### Lattice parameter a and band gap of crystals of space group I-42d that contain arsenic

For 11 crystals of space group I-42d that contain arsenic, the lattice parameter a and band gap were calculated at the LDA level in SIESTA. The results are tabulated below. The mean atomic mass was not a result of the calculations. It followed from the chemical formula.

| crystal | mean atomic mass (u) | a (Å) | band gap (eV) |
|---|---|---|---|
| SiPbAs2 | 96 | 6.937 | 0.000 |
| GePbAs2 | 107 | 7.051 | 0.000 |
| GaAlAs2 | 62 | 5.642 | 1.339 |
| Ga2AsP | 61 | 5.530 | 1.220 |
| CdGeAs2 | 84 | 5.894 | 0.000 |
| MgGeAs2 | 62 | 5.948 | 0.600 |
| CdSiAs2 | 73 | 5.846 | 0.690 |
| ZnSnAs2 | 83 | 5.796 | 0.000 |
| SiSnAs2 | 74 | 6.829 | 0.000 |
| ZnSiAs2 | 61 | 5.552 | 1.137 |
| CdSnAs2 | 95 | 6.067 | 0.000 |

Of all entries, GePbAs2 had the largest lattice parameter a (7.051 Å) and Ga2AsP the smallest (5.530 Å). As a rule, where the mean atomic mass was higher, the lattice parameter a was larger too. Against the tendency, ZnSnAs2 shows a higher mean atomic mass than MgGeAs2 (83 u vs. 62 u), while its lattice parameter a is smaller (5.796 Å vs. 5.948 Å). The tendency also failed for CdGeAs2 compared with SiSnAs2. The mean atomic mass was higher for CdGeAs2, at 84 u against 74 u for SiSnAs2, and yet the lattice parameter a of CdGeAs2, at 5.894 Å, was smaller than the 6.829 Å of SiSnAs2.